## Elastic constant C11, formation energy and shear modulus of crystals of space group R-3

This data set contains 8 crystals of space group R-3. For each, SevenNet with SevenNet-l3i5 provides the calculated elastic constant C11, formation energy and shear modulus.

<table>
<tr><th>crystal</th><th>C11 (GPa)</th><th>formation energy (eV/atom)</th><th>shear modulus (GPa)</th></tr>
<tr><td>Ca2LaRuO6</td><td>216.0</td><td>-2.368</td><td>52.2</td></tr>
<tr><td>Al3GaS6</td><td>146.2</td><td>-0.896</td><td>34.2</td></tr>
<tr><td>La2TiPbO6</td><td>182.9</td><td>-2.808</td><td>36.3</td></tr>
<tr><td>ScAlIn2O6</td><td>315.0</td><td>-2.323</td><td>81.2</td></tr>
<tr><td>La2ZrPbO6</td><td>175.4</td><td>-2.870</td><td>38.0</td></tr>
<tr><td>GaIn3O6</td><td>254.4</td><td>-1.601</td><td>57.6</td></tr>
<tr><td>La2HfPbO6</td><td>183.5</td><td>-2.944</td><td>40.9</td></tr>
<tr><td>ZnIn2SiO6</td><td>281.1</td><td>-1.745</td><td>64.4</td></tr>
</table>

ScAlIn2O6 has the highest shear modulus in the table, at 81.2 GPa, and Al3GaS6 has the lowest, at 34.2 GPa. Crystals with a higher elastic constant C11 mostly have a higher shear modulus as well.

The tendency does not hold for La2TiPbO6 and La2ZrPbO6. Although La2TiPbO6 has a higher elastic constant C11 (182.9 GPa, against 175.4 GPa for La2ZrPbO6), its shear modulus of 36.3 GPa is lower than the 38.0 GPa of La2ZrPbO6. The series La2TiPbO6 36.3 GPa, La2ZrPbO6 38.0 GPa, La2HfPbO6 40.9 GPa replaces one element by the next one down its group, and the shear modulus grows at every step.